## Table of mean nearest-neighbour distance, bulk modulus and Debye temperature for crystals of space group Pmmm

Below are the mean nearest-neighbour distance, bulk modulus and Debye temperature of 13 crystals of space group Pmmm. They were calculated with PET-OMat-S. The program was UPET 0.3.1.

```
crystal     mean nearest-neighbour distance (Å)  bulk modulus (GPa)  elastic Debye temperature (K)
CaLiAlAs2                                 2.675                35.3                         235.28
Ta3As5                                    2.737               138.2                         281.06
Mn2AlAu                                   2.672                99.6                         328.17
NiCuIrMo                                  2.623               240.4                         336.38
K3NaH4                                    2.679                15.5                         337.70
Al4NiPt2Ru                                2.582               181.6                         350.87
NiPdPtRu                                  2.696               218.9                         351.85
CoCu3                                     2.503               154.2                         375.01
NiCuRu2                                   2.556               226.4                         393.35
Fe3Co3Ni2                                 2.479               163.6                         411.91
Fe2PdRu                                   2.559               120.2                         413.68
Ti2V2PdSi3                                2.579               156.4                         452.25
Zr2MnMoB8                                 2.000               248.3                         860.93
```

The highest Debye temperature belongs to Zr2MnMoB8. The lowest Debye temperature belongs to CaLiAlAs2. Where the Debye temperature is higher, the mean nearest-neighbour distance is usually smaller. NiPdPtRu and Mn2AlAu go against this tendency. The Debye temperature of NiPdPtRu is higher, at 351.85 K against 328.17 K. Yet its mean nearest-neighbour distance is larger, at 2.696 Å against 2.672 Å.

A calculated result does not prove that a crystal can be made. Some of these crystals exist only on paper.